VASP was used with PBEsol to calculate maximum atomic spin moment and change in volume per atom. The calculations cover 18 point defects in crystals that contain ruthenium. The table below gives the results.

| crystal | crystal structure | defect | max. spin moment of an atom (μB) | change in volume (%) |
|---|---|---|---|---|
| CoNiRu2 | Pmmm | 25% Fe | 2.3 | -2.650 |
| Ru3PbO8 | C2/m | Fe-doped, cell of 24 atoms | 1.5 | -1.945 |
| Ru4Mo | P-6m2 | 12.5% Co | 1.2 | -1.824 |
| CoRuSi | P-62m | 11.1% Ni | 1.2 | -1.714 |
| ScRu | CsCl type | Mn-doped, cell of 32 atoms | 2.6 | -1.378 |
| Ba2TaRuO6 | Fm-3m | Ge-doped, cell of 40 atoms | 0.9 | -1.281 |
| Y2CoRu3 | R-3m | 12.5% Hf | 0.7 | -1.152 |
| RuSb2 | Pnnm | Co-doped, cell of 24 atoms | 0.7 | -0.637 |
| PtRu | R-3m | Co-doped, +1% biaxial strain in the (0001) plane, cell of 32 atoms | 1.7 | -0.284 |
| Al2CuRu | Cmme | Co-doped, cell of 32 atoms | 1.0 | -0.278 |
| Sr2TiRuO6 | P4/mmm | 16.7% N | 0.1 | 0.041 |
| BaRu2As2 | I4/mmm | 10% Cr | 2.3 | 0.088 |
| Al2RuBiO6 | R3 | 12.5% Mn | 2.7 | 0.272 |
| Co3Ru | P6_3/mmc | Ir-doped, cell of 24 atoms | 1.0 | 0.534 |
| Fe2PtRu | P4/mmm | Au-doped, cell of 32 atoms | 2.6 | 1.164 |
| VFeRu2 | Heusler | Ta-doped, cell of 32 atoms | 2.9 | 1.367 |
| Al3CoPtRu | P4mm | Au-doped, cell of 24 atoms | 0.6 | 1.541 |
| Al4Co2AgRu | R-3m | Au-doped, cell of 32 atoms | 0.4 | 2.047 |

The largest change in volume per atom in the table is that of Au-doped Al4Co2AgRu, 2.047 %. The smallest is that of CoNiRu2 with 25% Fe, -2.650 %. Knowing the change in volume per atom of a crystal in this table says little about its maximum atomic spin moment. Of the crystals in the table, 4 contain aluminium. Their mean change in volume per atom is 0.895 %. For the rest the mean is -0.691 %.